For 8 crystals that contain cadmium, the minimum direct gaps were calculated with G0W0@LDA in ABINIT, and the results are collected in the following table. Prior to these calculations, the structures had been relaxed with PBE. The mean atomic mass is included for comparison. It is obtained from the formula rather than from the calculations.

| crystal | minimum direct gap (eV) | mean atomic mass (u) |
|---|---|---|
| CdF2 (fluorite) | 6.377 | 50.14 |
| RbCdCl3 (cubic perovskite) | 4.449 | 60.85 |
| CdPbF4 (P4/mmm) | 5.864 | 65.93 |
| CsCdCl3 (cubic perovskite) | 4.111 | 70.33 |
| CdS (zinc blende) | 1.997 | 72.23 |
| TlCdCl3 (cubic perovskite) | 4.513 | 84.63 |
| CdSe (wurtzite) | 1.045 | 95.69 |
| ZnCdTe2 (P3m1) | 1.192 | 108.25 |

The values of the minimum direct gap extend from 1.045 eV, obtained for CdSe, up to 6.377 eV, obtained for CdF2. Crystals with a higher mean atomic mass tend to have a smaller minimum direct gap. An exception is provided by TlCdCl3 and CsCdCl3. The mean atomic mass is higher for TlCdCl3, at 84.63 u compared with 70.33 u, yet the minimum direct gap of TlCdCl3 is larger, at 4.513 eV compared with 4.111 eV.